The table below gives mean nearest-neighbour distance, surface energy, work function and density of states near the Fermi level for 13 films with (100) faces, calculated with PBEsol using GPAW.

```
crystal,crystal structure,film,mean nearest-neighbour distance (Å),surface energy (J/m²),work function (eV),DOS within 0.2 eV of the Fermi level (states/eV per atom)
Cu3Se2(100),P-42_1m,12.5 Å,2.356,1.15,5.5,0.679
CoNi2PtSi4(100),P2_1/m,7.7 Å,2.283,1.90,5.1,0.448
Al3NiRu2(100),Cmmm,6.2 Å,2.519,2.49,4.8,0.762
Cu2Sb(100),P4/nmm,5.9 Å,2.513,1.05,4.6,0.589
Li2Au5(100),C2/m,14.0 Å,2.722,0.90,4.6,0.275
Si3GeC2(100),I-4m2,6.5 Å,1.945,1.35,4.5,0.200
TiMoC(100),I-4m2,6.3 Å,2.024,2.39,4.1,0.784
Al6CuRu2(100),C2/m,12.5 Å,2.569,1.73,4.0,0.374
Hf3Ge2(100),P4/mbm,10.6 Å,2.688,2.38,3.9,0.868
Hf3Si2(100),P4/mbm,3.5 Å,2.627,2.63,3.9,1.250
TaNb(100),Cmmm,8.2 Å,2.739,2.67,3.7,0.907
Ti2Cu(100),I4/mmm,5.8 Å,2.667,2.23,3.7,1.308
BaAl4(100),I4/mmm,11.3 Å,2.832,0.89,3.5,0.435
```

Of the crystals listed, Cu3Se2(100) has the largest work function (5.5 eV) and BaAl4(100) the smallest (3.5 eV). As a rule, the work function is smaller where the mean nearest-neighbour distance is larger. This is a tendency, not a strict law. Al3NiRu2(100) and TiMoC(100) go against this tendency. Al3NiRu2(100) has the larger mean nearest-neighbour distance of the two (2.519 Å against 2.024 Å), yet its work function (4.8 eV) is larger than that of TiMoC(100) (4.1 eV).